Computed transverse speed of sound and formation energy for crystals of four elements

For 14 crystals of four elements, the table reports the transverse speed of sound and formation energy as calculated with MACE-MPA-0+D3(BJ) in MACE.

| crystal | transverse speed of sound (km/s) | formation energy (eV/atom) |
|---|---|---|
| Y2Sc3AlN6 (Cm) | 4.934 | −1.79 |
| ScNbSi2O8 (I-4m2) | 4.662 | −3.05 |
| Mg2TiSiO6 (Cm) | 4.133 | −2.95 |
| HfTi2SnO8 (Imm2) | 3.860 | −3.00 |
| Ca2TiPtO6 (C2/m) | 3.668 | −2.56 |
| Ba3ZrHf2O9 (Cmmm) | 3.593 | −3.57 |
| ZrSiN2O (Cc) | 3.258 | −1.80 |
| ScAl2Ag3O6 (C2/m) | 3.252 | −2.22 |
| Hf2GeSnO8 (Pm) | 2.317 | −2.71 |
| BeCd3Se2S2 (Cmm2) | 1.952 | −0.67 |
| Hg2GeSnP4 (I-4) | 1.879 | 0.05 |
| Mg2Cd4SeS5 (P3m1) | 1.794 | −0.93 |
| CdBiBrO2 (P2_1/m) | 1.614 | −1.36 |
| Cs2BiSbO4 (C2) | 1.452 | −1.63 |

In most pairs of crystals, the one with the higher formation energy has the lower transverse speed of sound. Compared with Ba3ZrHf2O9, Y2Sc3AlN6 has a higher formation energy (−1.79 eV/atom against −3.57 eV/atom) and still a transverse speed of sound that is higher (4.934 km/s against 3.593 km/s). A mean transverse speed of sound of 4.283 km/s holds for the 3 crystals that contain scandium, against 2.684 km/s for the rest. No crystal here exceeds Y2Sc3AlN6 in transverse speed of sound (4.934 km/s), and none falls below Cs2BiSbO4 (1.452 km/s).